Table entries give the band gaps for 10 crystals that contain fluorine. These values come from LDA calculations carried out in GPAW 26.7.0 with local orbitals. The structures were not relaxed at the level used here. They were relaxed beforehand with rev-vdW-DF2. The mean atomic mass is not a calculated result. It follows directly from the chemical formula.

| crystal | structure | band gap (eV) | mean atomic mass (u) |
|---|---|---|---|
| ICl3F12 | Cm | 1.4 | 29 |
| BrF3 | Cmc2_1 | 1.8 | 34 |
| IClF6 | Cm | 1.3 | 35 |
| GeF2 | Pnma | 4.0 | 37 |
| GeF2 | P2_12_12_1 | 3.9 | 37 |
| GeF2 | rutile | 2.8 | 37 |
| GeF2 | fluorite | 3.6 | 37 |
| I3ClF12 | Cm | 1.2 | 40 |
| Sn2OF2 | C2/m | 2.4 | 58 |
| SnPbNF | Pmm2 | 0.0 | 90 |

The band gap ranges from 0.0 eV for SnPbNF to 4.0 eV for GeF2 (Pnma). No clear trend connects the mean atomic mass with the band gap here. Averaged over the 4 crystals that contain germanium, the band gap is 3.6 eV. The remaining crystals average 1.4 eV.

The band gaps obtained with LDA usually fall below the measured ones.